### Table of crystals that contain oxygen with computed formation energy, volume per atom, effective electron mass and effective hole mass

The table below lists formation energy, volume per atom, effective electron mass and effective hole mass for 12 crystals that contain oxygen, all calculated with PBEsol in SIESTA 5.4.2. These calculations say nothing about whether every crystal here can actually be made. Some are known only on paper.

| crystal | structure | formation energy (eV/atom) | volume per atom (Å³) | electron mass (mₑ) | hole mass (mₑ) |
|---|---|---|---|---|---|
| Nb2MoO8 | Cmm2 | −2.457 | 13.932 | 1.2 | 2.3 |
| Li3GaO3 | R32 | −1.746 | 13.655 | 0.5 | 2.2 |
| HfO2 | Pca2_1 | −3.708 | 10.953 | 1.9 | 1.8 |
| V2CdHgO7 | C2 | −1.932 | 14.282 | 1.3 | 1.7 |
| ScAlIn2O6 | R3 | −2.481 | 11.448 | 0.3 | 1.6 |
| AlInO3 | Cm | −2.298 | 11.576 | 0.2 | 1.5 |
| AlInO3 | P6_3/mmc | −2.357 | 11.037 | 0.3 | 1.4 |
| Ba2SrHf2TiO9 | Cmmm | −3.529 | 13.542 | 0.7 | 1.4 |
| Ca2TaAlO6 | P4/mmm | −3.178 | 11.559 | 0.4 | 1.2 |
| LaLuAl2O6 | Fm-3m | −3.464 | 10.330 | 0.5 | 0.8 |
| ZnSnO2 | R3m | −1.225 | 14.556 | 0.4 | 0.6 |
| ScTaPb2O6 | Amm2 | −2.522 | 13.534 | 0.5 | 0.5 |

There is a clear tendency in the table for a larger volume per atom to come with a higher formation energy. The tendency does not hold for Ba2SrHf2TiO9 compared with AlInO3 (P6_3/mmc). Although the volume per atom of Ba2SrHf2TiO9 is larger, at 13.542 Å³ against 11.037 Å³, its formation energy of −3.529 eV/atom is lower than the −2.357 eV/atom of AlInO3 (P6_3/mmc). Although HfO2 and AlInO3 (P6_3/mmc) share nearly the same volume per atom, 10.953 Å³ and 11.037 Å³, their formation energies of −3.708 eV/atom and −2.357 eV/atom are clearly different. The volume per atom runs from 10.330 Å³ for LaLuAl2O6 up to 14.556 Å³ for ZnSnO2.